# Maximum atomic spin moment and maximum gap near the Fermi level for a set of point defects in crystals that contain oxygen

The maximum atomic spin moment and maximum gap near the Fermi level given below were computed for 12 point defects in crystals that contain oxygen at the r2SCAN+rVV10 level, with the unnamed plane-wave code used for all runs. The structures used were not relaxed with the present method but had been relaxed earlier with r2SCAN.

```
crystal      crystal structure                                      defect  max. spin moment of an atom (μB)  max. gap near the Fermi level (eV)
Ag2SO3                  P2_1/c                  Sb-doped, cell of 48 atoms                               0.2                                2.22
Ba3SrMo4O16                 P1                   F-doped, cell of 48 atoms                               0.4                                3.06
ScZn3GaO6                  R3m  Zn vacancy (site 3 of 3), cell of 32 atoms                               0.4                                2.14
MnHO2                   P2_1/c                  Cl-doped, cell of 32 atoms                               3.9                                0.71
GeBi2O5                 Cmc2_1                Bi vacancy, cell of 31 atoms                               0.1                                2.26
LiLa2FeO6                  R-3           Li interstitial, cell of 41 atoms                               2.4                                1.00
MnAlO3                     P-1                  Zn-doped, cell of 30 atoms                               3.3                                0.93
Al2SiGeO7                   Cm                  Fe-doped, cell of 44 atoms                               2.8                                0.93
MgO                   wurtzite                                     6.25% N                               0.6                                1.97
CaMo2PbO8                  I-4            H interstitial, cell of 25 atoms                               0.4                                1.81
BiFeO3                     R3c                 O vacancy, cell of 39 atoms                               3.7                                0.84
CaGe2O5                   Pbam                  Ga-doped, cell of 32 atoms                               0.2                                3.47
```

The smallest maximum gap near the Fermi level is obtained for Cl-doped MnHO2 (0.71 eV) and the largest maximum gap near the Fermi level for Ga-doped CaGe2O5 (3.47 eV). Where a crystal has a larger maximum gap near the Fermi level than another, its maximum atomic spin moment is in most cases smaller. A counterexample is given by F-doped Ba3SrMo4O16 and Sb-doped Ag2SO3. Although F-doped Ba3SrMo4O16 has the larger maximum gap near the Fermi level (3.06 eV against 2.22 eV), a larger maximum atomic spin moment is obtained for it (0.4 μB against 0.2 μB).